**The density of states near the Fermi level and volume per atom of crystals that contain iodine**

For 14 crystals that contain iodine we tabulate the density of states near the Fermi level and volume per atom. These are computed results, obtained with LDA using SIESTA. Bear in mind that the mean atomic mass is a property of the formula alone and not an output of the calculations.

```
crystal	structure	mean atomic mass (u)	DOS within 0.2 eV of the Fermi level (states/eV per atom)	volume per atom (Å³)
ScPd5I2	I4/mmm	103.9	0.442	19.61
Li4AsI	I4/mmm	38.3	0.103	21.41
TaAsI	P3m1	127.6	0.672	22.67
SrZrC2I2	Cm	76.1	0.357	23.14
AlPd3Bi2I2	I-4m2	127.3	0.397	23.89
TaSbI	P3m1	143.2	0.702	25.12
NbSbI	P3m1	113.9	0.834	25.47
Li2I3	R-3c	78.9	0.975	27.50
SnBi2P2I2	R3m	121.8	0.566	28.13
Cu2SeI2	Pmmm	92.0	0.930	28.97
AlAuI4	R-3m	121.9	0.823	30.10
BiI	CsCl type	167.9	0.777	30.51
Cs2CoAsI	Ima2	105.3	0.779	33.60
BiI	zinc blende	167.9	1.213	48.79
```

The volume per atom and the density of states near the Fermi level tend to rise together: a larger volume per atom mostly goes with a higher density of states near the Fermi level. The trend does not hold for BiI (CsCl type) and Li2I3. Although the volume per atom of BiI (CsCl type) is larger (30.51 Å³ against 27.50 Å³), its density of states near the Fermi level of 0.777 states/eV per atom is lower than the 0.975 states/eV per atom of Li2I3. Compare also Cs2CoAsI with Cu2SeI2. Of the two, Cs2CoAsI has the larger volume per atom, 33.60 Å³ as opposed to 28.97 Å³, and yet the lower density of states near the Fermi level, 0.779 states/eV per atom as opposed to 0.930 states/eV per atom. With LDA, volumes tend to come out slightly too small, which makes densities slightly too high. Some of these crystals exist only on paper, and calculations of this kind do not show whether all of them can be made.